## Lattice parameter a and maximum zone-centre phonon frequency without LO shift across crystals of space group Pmn2_1

This table covers 9 crystals of space group Pmn2_1. Their lattice parameter a and maximum zone-centre phonon frequency without LO shift were calculated in SevenNet at the SevenNet-0+D3(BJ) level.

| crystal | a (Å) | max. phonon at Γ, no LO shift (cm⁻¹) |
|---|---|---|
| Sb2SeSI2 | 4.0689 | 266.31 |
| Sb4Se3S3 | 3.9263 | 267.42 |
| MgZnTe2 | 4.4017 | 272.12 |
| BiSbS2I2 | 4.0907 | 280.45 |
| MgZnSe2 | 4.0839 | 281.98 |
| MgZnO2 | 3.2752 | 548.30 |
| GePbO4 | 3.1681 | 720.14 |
| ZrGeO4 | 3.1071 | 788.00 |
| HfWO5 | 3.8880 | 945.49 |

Across the table, maximum zone-centre phonon frequency without LO shift and lattice parameter a mostly move in opposite directions, a higher maximum zone-centre phonon frequency without LO shift usually meaning a smaller lattice parameter a. MgZnTe2 runs against this trend: its maximum zone-centre phonon frequency without LO shift is higher than that of Sb2SeSI2 (272.12 cm⁻¹ against 266.31 cm⁻¹), yet its lattice parameter a, at 4.4017 Å, is larger than the 4.0689 Å of Sb2SeSI2. Likewise, the lattice parameter a of BiSbS2I2 is larger than that of Sb4Se3S3 (4.0907 Å against 3.9263 Å), even though BiSbS2I2 has the higher maximum zone-centre phonon frequency without LO shift, 280.45 cm⁻¹ compared with 267.42 cm⁻¹. Taken as a group, the 4 crystals that contain oxygen have a mean maximum zone-centre phonon frequency without LO shift of 750.48 cm⁻¹, while the others have one of 273.66 cm⁻¹.